### Computed values of surface energy and mean nearest-neighbour distance in films with (110) faces

This table covers 10 films with (110) faces. For each crystal it gives surface energy and mean nearest-neighbour distance. The values come from EAM calculations run in LAMMPS.

| crystal | crystal structure | film | surface energy (J/m²) | mean nearest-neighbour distance (Å) |
|---|---|---|---|---|
| FeNi(110) | P4mm | 5.3 Å | 1.69 | 2.49 |
| Cu(110) | fcc | 11.3 Å | 1.41 | 2.52 |
| TaW(110) | Cmme | 9.2 Å | 2.63 | 2.70 |
| WMo3(110) | P4/mmm | 8.9 Å | 2.28 | 2.71 |
| TaCo2Ag(110) | Heusler | 4.3 Å | 1.42 | 2.56 |
| Nb(110) | bcc | 18.5 Å | 2.04 | 2.82 |
| FeCoPd(110) | I4mm | 5.8 Å | 1.79 | 2.50 |
| W2Mo3(110) | C2/m | 12.6 Å | 2.81 | 2.69 |
| FeCo(110) | CsCl type | 5.9 Å | 1.76 | 2.43 |
| AuPt(110) | P4/mmm | 9.9 Å | 0.85 | 2.78 |

The mean nearest-neighbour distance does not follow the surface energy in any clear way here. The largest mean nearest-neighbour distance in the table is that of Nb(110), 2.82 Å. The smallest is that of FeCo(110), 2.43 Å.